Below are the distance to the site's neighbours, density of states near the Fermi level and change in volume per atom of 8 bismuth-doped crystals, as calculated using PBEsol in VASP 6.6.1.

<table>
<tr><th>crystal</th><th>crystal structure</th><th>defect</th><th>mean distance to neighbours (Å)</th><th>DOS within 0.4 eV of the Fermi level (states/eV per atom)</th><th>change in volume (%)</th></tr>
<tr><td>SnSb</td><td>rock salt</td><td>Bi-doped, cell of 32 atoms</td><td>3.1016</td><td>0.47</td><td>0.8</td></tr>
<tr><td>GeFe2O4</td><td>spinel</td><td>Bi-doped, cell of 28 atoms</td><td>2.1799</td><td>0.43</td><td>5.9</td></tr>
<tr><td>W4MoN5</td><td>P-6m2</td><td>Bi-doped, cell of 40 atoms</td><td>2.9700</td><td>0.38</td><td>13.0</td></tr>
<tr><td>NiSi2</td><td>fluorite</td><td>Bi-doped, cell of 48 atoms</td><td>2.7314</td><td>0.37</td><td>5.3</td></tr>
<tr><td>ZrTi2N3</td><td>P-3m1</td><td>Bi-doped, cell of 24 atoms</td><td>2.3565</td><td>0.37</td><td>3.3</td></tr>
<tr><td>Zr2TaNbN4</td><td>Pmm2</td><td>Bi-doped, cell of 32 atoms</td><td>2.3929</td><td>0.34</td><td>3.0</td></tr>
<tr><td>WSiC2</td><td>P3m1</td><td>Bi-doped, cell of 32 atoms</td><td>2.1865</td><td>0.31</td><td>3.5</td></tr>
<tr><td>HfSi2</td><td>Cmcm</td><td>Bi-doped, cell of 30 atoms</td><td>2.8272</td><td>0.30</td><td>2.9</td></tr>
</table>

Of the crystals listed, Bi-doped SnSb has the highest density of states near the Fermi level (0.47 states/eV per atom) and Bi-doped HfSi2 the lowest (0.30 states/eV per atom). The density of states near the Fermi level shows no clear dependence on the change in volume per atom in these results. Averaged over the 3 crystals that contain silicon, the density of states near the Fermi level is 0.33 states/eV per atom. For the others the mean is 0.40 states/eV per atom.